# Calculated band gaps of crystals that contain indium

The following table contains calculated values of the band gaps for 10 crystals that contain indium. The calculations were carried out in VASP with mBJ. The geometries were taken from an earlier relaxation with r2SCAN. The mean atomic mass in the table is not a result of the calculations but follows from the formula.

| crystal | structure | mean atomic mass (u) | band gap (eV) |
|---|---|---|---|
| InCdSbS | R3m | 95.3 | 0.6 |
| Ba2InBiO6 | Fm-3m | 69.4 | 0.8 |
| In2Ag2TeSe3 | C2 | 101.2 | 1.0 |
| InAlSb2 | R3m | 96.3 | 1.0 |
| Al3InSb4 | P-43m | 85.4 | 1.4 |
| AlIn2BN4 | Cm | 40.4 | 1.4 |
| InP | zinc blende | 72.9 | 1.5 |
| In6WO12 | R-3 | 56.0 | 4.0 |
| MgGaInO4 | R3m | 39.0 | 4.2 |
| Sc2AlInO6 | R3 | 32.8 | 5.7 |

Of the crystals listed, Sc2AlInO6 has the largest band gap, at 5.7 eV, and InCdSbS the smallest, at 0.6 eV. As a rule, the crystals with the larger band gap are those with the lower mean atomic mass. In2Ag2TeSe3 and InCdSbS run against this tendency. Although In2Ag2TeSe3 has the larger band gap (1.0 eV, compared with 0.6 eV for InCdSbS), its mean atomic mass of 101.2 u is higher than the 95.3 u of InCdSbS. Another deviation is observed for Al3InSb4 relative to Ba2InBiO6. The band gap of Al3InSb4 is larger (1.4 eV versus 0.8 eV), whereas the mean atomic mass of Al3InSb4, at 85.4 u, is higher than that of Ba2InBiO6, at 69.4 u. For the 4 crystals that contain oxygen, the mean band gap is 3.7 eV. For the remaining crystals it is 1.1 eV.